**Density of states near the Fermi level and defect formation energy for silicon vacancies**

Here we look at 17 silicon vacancies. Their density of states near the Fermi level and defect formation energy were calculated with PBEsol, using VASP, and are collected in the table.

```
crystal     crystal structure                                                                  defect  DOS within 0.4 eV of the Fermi level (states/eV per atom)  defect formation energy (eV)
ThFe2Si2               I4/mmm                                            Si vacancy, cell of 24 atoms                                                      0.814                           4.4
Si3GeSnC3                P3m1                              Si vacancy (site 3 of 3), cell of 31 atoms                                                      0.170                           4.1
Pt8Si3Ge                 P2/m                              Si vacancy (site 1 of 2), cell of 23 atoms                                                      0.323                           3.0
CaSi2                    R-3m  Si vacancy, −1.2% biaxial strain in the (0001) plane, cell of 47 atoms                                                      0.295                           2.5
W4Si5Ge3                   Pm                              Si vacancy (site 5 of 5), cell of 23 atoms                                                      0.353                           2.5
Be2Si2As3P                 Pm                     Si vacancy (next to 3 As and 1 P), cell of 31 atoms                                                      0.242                           2.4
Ti3NbSi3Ge                 Pm                              Si vacancy (site 2 of 3), cell of 31 atoms                                                      0.668                           2.4
Ti2SiC                   Pmm2   Si vacancy, +0.8% biaxial strain in the (001) plane, cell of 31 atoms                                                      0.704                           2.1
TiCoNiSi6                P3m1              Si vacancy (next to 1 Co, 3 Ni and 6 Si), cell of 35 atoms                                                      0.367                           2.1
ZrTi3Si8                   Cm                              Si vacancy (site 4 of 6), cell of 23 atoms                                                      0.338                           1.7
TiWSi4                   F222               Si vacancy (next to 9 Si, 3 Ti and 2 W), cell of 35 atoms                                                      0.337                           1.7
Pt2Si3               P6_3/mmc                              Si vacancy (6-fold site), cell of 29 atoms                                                      0.309                           1.2
SrTiSi2                Pmc2_1                              Si vacancy (4-fold site), cell of 31 atoms                                                      0.843                           1.2
Hf2TiNiSi8                 Pm                    Si vacancy (next to 2 Ni and 2 Si), cell of 23 atoms                                                      0.387                           1.0
HfTiSi4                  C2/m              Si vacancy (next to 2 Hf, 2 Si and 4 Ti), cell of 35 atoms                                                      0.269                           0.9
TiIrSi2                Pmc2_1              Si vacancy (next to 4 Ir, 2 Si and 3 Ti), cell of 31 atoms                                                      0.597                           0.7
Si3Sn2C                  P3m1                             Si vacancy (next to 4 Si), cell of 23 atoms                                                      0.274                           0.6
```

Of the crystals in the table, the Si vacancy in ThFe2Si2 has the highest defect formation energy, 4.4 eV, and the Si vacancy in Si3Sn2C the lowest, 0.6 eV. The defect formation energy does not follow the density of states near the Fermi level in any clear way for these crystals. Splitting the table helps: the 4 crystals that contain germanium average 3.0 eV in defect formation energy, while the others average 1.7 eV.